**Results for crystals that contain copper: formation energy and degree of spin polarisation near the Fermi level**

For 17 crystals that contain copper, I calculated the formation energy and degree of spin polarisation near the Fermi level with PBEsol as implemented in the unnamed code. The results are collected in the following table.

```
crystal	formation energy (eV/atom)	degree of spin polarisation (%)
Fe5Cu4Pt (P4/mmm)	0.1145	58
TaCo2Cu (P3m1)	0.2589	46
TiCu (CsCl type)	-0.0575	2
TiCuAgW (P4mm)	0.1173	4
CoCu3 (C2/c)	0.1116	54
CsCuBrCl2 (Cmcm)	-1.1224	82
GdCu5 (P6/mmm)	-0.1785	3
HfCu (CsCl type)	-0.0937	5
CoCu (Amm2)	0.1599	65
Cu2PtRh (I-4m2)	0.0090	6
Mn2Ni3Cu3 (P4mm)	-0.0032	25
MnCuAgSnSe4 (I-4)	-0.2396	12
CoCuAgMo (F-43m)	0.4067	57
CoCu3 (Cmcm)	0.1128	59
In2Co3Cu3Bi2 (Pmm2)	0.2509	34
Zn2Cu3O5 (R-3m)	-0.7688	45
Cu2F3 (R-3c)	-1.2315	99
```

In this table I see no clear relation between the degree of spin polarisation near the Fermi level and the formation energy.